**Results for films that contain silicon: calculated minimum direct gap, ionisation energy and electron affinity**

This table reports calculated minimum direct gap, ionisation energy and electron affinity for 6 films that contain silicon. All values come from PBE calculations performed in VASP. The geometries were taken from an earlier relaxation with r2SCAN.

| crystal | crystal structure | film | minimum direct gap (eV) | ionisation energy (eV) | electron affinity (eV) |
|---|---|---|---|---|---|
| SiO2(0001) | P3_221 | 5.5 Å | 3.7 | 8.229 | 4.62 |
| LaTaSiGeO8(100) | I-4m2 | 3.5 Å | 2.0 | 6.652 | 4.69 |
| Si3Ge2Sn(11-20) | P3m1 | 8.1 Å, H-capped | 1.2 | 4.580 | 3.37 |
| Si5Ge(100) | Imm2 | 7.8 Å, H-capped | 1.2 | 4.686 | 3.50 |
| Si5Sn(010) | Imm2 | 5.9 Å, H-capped | 1.1 | 4.346 | 3.22 |
| SiGe(10-10) | P6_3mc | 10.2 Å, H-capped | 0.7 | 4.383 | 3.66 |

SiO2(0001) shows the largest minimum direct gap in the set, 3.7 eV, while the smallest minimum direct gap, 0.7 eV, is found for SiGe(10-10). In the majority of cases, the crystals of larger minimum direct gap are also those of higher ionisation energy. An exception is Si5Sn(010). Its minimum direct gap (1.1 eV) is larger than that of SiGe(10-10) (0.7 eV), yet its ionisation energy, 4.346 eV, is lower than the 4.383 eV of SiGe(10-10).